### Crystals that contain tin: formation energy and minimum direct gap

The table lists the formation energy and minimum direct gap of 7 crystals that contain tin, calculated with PBEsol in GPAW. The mean atomic mass is taken from the formula, so it is not an output of the calculations.

```
crystal       structure  formation energy (eV/atom)  mean atomic mass (u)  minimum direct gap (eV)
K4AlAgSn2          C2/m                     -0.1487                  66.1                    0.509
Hf3SnSe8            P-4                     -0.7418                 107.2                    1.522
ZrHfSn2O8           I-4                     -2.5916                  52.9                    3.164
Sn4TeS7             R3m                     -0.3876                  68.9                    0.259
Mg4Si2GeSnN8         P1                     -0.8911                  28.5                    2.967
ZnSnO3             Pnma                     -1.5763                  46.4                    1.271
SrTi2SnO6          P4mm                     -2.7550                  39.8                    2.136
```

The minimum direct gap and the formation energy tend to move in opposite directions: a larger minimum direct gap usually goes with a lower formation energy. The tendency does not hold for K4AlAgSn2 and Sn4TeS7. Although the minimum direct gap of K4AlAgSn2 is larger (0.509 eV against 0.259 eV), its formation energy is higher (-0.1487 eV/atom against -0.3876 eV/atom). The minimum direct gap ranges from 0.259 eV for Sn4TeS7 to 3.164 eV for ZrHfSn2O8.